**Table of films that contain scandium with their surface energy, mean nearest-neighbour distance, density of states near the Fermi level and work function**

The table lists the surface energy, mean nearest-neighbour distance, density of states near the Fermi level and work function of 13 films that contain scandium, calculated with PBEsol in the unnamed plane-wave code.

```
crystal          crystal structure    film  surface energy (J/m²)  mean nearest-neighbour distance (Å)  DOS within 0.2 eV of the Fermi level (states/eV per atom)  work function (eV)
ScTaC2(11-20)                 R-3m   9.5 Å                  3.389                               2.1286                                                      0.285                3.68
Sc3RuC4(100)                  Immm   6.6 Å                  2.265                               1.8340                                                      0.696                3.50
ScCuSi(10-10)                P-62m  21.9 Å                  2.042                               2.5323                                                      0.268                3.19
ScVSi4(110)                   F222   6.2 Å                  2.038                               2.4754                                                      0.706                3.96
ScHfCu2(110)                P4/mmm   6.8 Å                  1.682                               2.6780                                                      1.171                3.79
MgSc2N(10-10)             P6_3/mmc   8.3 Å                  1.490                               2.3705                                                      0.945                3.13
Sc6In2O(111)                 Fm-3m  20.5 Å                  1.385                               2.4003                                                      1.150                3.90
Sc3S2(11-20)                  R-3m   3.6 Å                  1.275                               2.4841                                                      1.464                3.18
Sc5NiAg4(110)               P4/mmm   4.6 Å                  1.231                               2.6661                                                      1.084                3.44
MgSc(110)                CsCl type  10.1 Å                  1.142                               3.0698                                                      1.470                3.77
Y2Sc2Si3(11-20)              P-6m2   9.4 Å                  1.129                               2.6356                                                      0.757                3.75
La3Sc(100)                    Imm2   3.6 Å                  1.037                               3.4440                                                      2.823                2.74
ScTe(11-20)              NiAs type   6.1 Å                  0.873                               2.8181                                                      0.823                3.34
```

Of all entries, La3Sc(100) has the largest mean nearest-neighbour distance, at 3.4440 Å, and Sc3RuC4(100) the smallest mean nearest-neighbour distance, at 1.8340 Å. When we move to crystals whose surface energy is higher, the mean nearest-neighbour distance mostly becomes smaller. The tendency does not hold for ScCuSi(10-10) and MgSc2N(10-10). Although ScCuSi(10-10) has a higher surface energy (2.042 J/m² against 1.490 J/m²), its mean nearest-neighbour distance is larger than that of MgSc2N(10-10) (2.5323 Å against 2.3705 Å).